# Calculated minimum direct gaps of crystals of three elements

For 16 crystals of three elements, the minimum direct gaps were calculated with WC in FLEUR MaX-R8.1. The values are given below. The crystal structures had been relaxed beforehand with PBEsol. The column of mean atomic mass was obtained from the formula alone.

\begin{tabular}{lrr}
\hline
crystal & mean atomic mass (u) & minimum direct gap (eV) \\
\hline
Ca2AsCl (R-3m) & 47.6 & 1.402 \\
MgHgSe2 (P3m1) & 95.7 & 0.229 \\
LaScO3 (P3m1) & 46.4 & 3.768 \\
AlB2N3 (P3m1) & 15.1 & 4.752 \\
LaScO3 (Pnma) & 46.4 & 3.924 \\
Na3IO (Pm-3m) & 42.4 & 2.111 \\
Al3As2P (I-4m2) & 43.6 & 1.714 \\
KZnSb (P6\_3mc) & 75.4 & 0.286 \\
MgPbO2 (P4/nmm) & 65.9 & 1.798 \\
In3BP4 (P-43m) & 59.9 & 0.928 \\
Sb4N3F3 (C2/m) & 58.6 & 0.310 \\
PbTiO3 (R3m) & 60.6 & 2.235 \\
LiGaO2 (R-3m) & 27.2 & 4.173 \\
NaAlTe2 (I4/mcm) & 76.3 & 1.248 \\
AlGa2N3 (I-4m2) & 34.7 & 2.392 \\
BaBe2N2 (I4/mcm) & 36.7 & 1.315 \\
\hline
\end{tabular}

Minimum direct gap: maximum for AlB2N3 (4.752 eV), minimum for MgHgSe2 (0.229 eV). A tendency is seen for the mean atomic mass to be lower in crystals whose minimum direct gap is larger. An exception is PbTiO3: its minimum direct gap is larger than that of BaBe2N2 (2.235 eV against 1.315 eV), yet its mean atomic mass is higher (60.6 u against 36.7 u). A mean minimum direct gap of 3.002 eV is found for the 6 crystals that contain oxygen, against 1.458 eV for the rest.